## Screening crystals of three elements by effective hole mass and effective electron mass

This screening covered 14 crystals of three elements. Their effective hole mass and effective electron mass were computed with PBEsol in Quantum ESPRESSO 7.5 and are collected in the table.

```
crystal       structure  hole mass (mₑ)  electron mass (mₑ)
ScAlO3              R-3           1.078                 3.7
RbAuCl4          P2_1/c           2.619                 1.0
MgPbF4           P4/mmm           1.887                 0.9
LaTaO4            P-4m2           3.525                 0.8
OsSnSe           Pmn2_1           1.013                 0.7
NbInC2           P6_3mc           0.650                 0.5
CdPbS2            P-4m2           0.787                 0.4
Ge2N2O             Imm2           1.355                 0.3
HfPbO3             Amm2           0.572                 0.3
ZnAl2O4            Cmcm           1.413                 0.3
NbRhPb     half-Heusler           0.427                 0.2
Ga5InP6              Cm           0.248                 0.2
Zn4HgS5             R3m           0.449                 0.1
Al3Ga4As7            P1           0.140                 0.1
```

The 3 crystals that contain aluminium have a mean effective electron mass of 1.4 mₑ, compared with 0.5 mₑ for the rest. Crystals with a larger effective hole mass tend to have a larger effective electron mass as well, though not without exceptions. LaTaO4 goes against the trend when set beside ScAlO3. Its effective hole mass is larger, 3.525 mₑ against 1.078 mₑ, while its effective electron mass is smaller, 0.8 mₑ against 3.7 mₑ.